Calculated data: density, lattice parameter a and formation energy of 12 crystals of space group P3m1. Method: PBEsol+D3. Program: GPAW 26.7.0. The mean atomic mass is not a calculated result. It follows from the formula.

| crystal | mean atomic mass (u) | density (g/cm³) | a (Å) | formation energy (eV/atom) |
|---|---|---|---|---|
| MgZn2S3 | 42 | 3.514 | 3.82 | -1.070 |
| AlGaInN3 | 42 | 5.670 | 3.26 | -0.639 |
| MgSnAs2 | 73 | 4.533 | 4.25 | -0.220 |
| AlGaInAs3 | 73 | 4.988 | 4.07 | -0.280 |
| Al3Sb2As | 67 | 4.155 | 4.22 | -0.181 |
| Ga6AsP5 | 54 | 4.335 | 3.87 | -0.363 |
| GaBP2 | 36 | 3.782 | 3.49 | -0.135 |
| MgZn2Se3 | 65 | 4.741 | 4.01 | -0.823 |
| GaIn5Se5S | 89 | 5.569 | 3.91 | -0.517 |
| Al2TeSe | 65 | 4.025 | 3.88 | -0.443 |
| AlGaInSb3 | 96 | 5.293 | 4.39 | -0.077 |
| AlGaInP3 | 51 | 3.873 | 3.93 | -0.365 |

The lattice parameter a of AlGaInSb3 is 4.39 Å, the largest here. The lattice parameter a of AlGaInN3 is 3.26 Å, the smallest here. The lattice parameter a follows the mean atomic mass in most cases. A higher mean atomic mass tends to mean a larger lattice parameter a. An example that breaks the trend is GaIn5Se5S, whose mean atomic mass of 89 u is higher than the 67 u of Al3Sb2As, but whose lattice parameter a of 3.91 Å is smaller than the 4.22 Å of Al3Sb2As.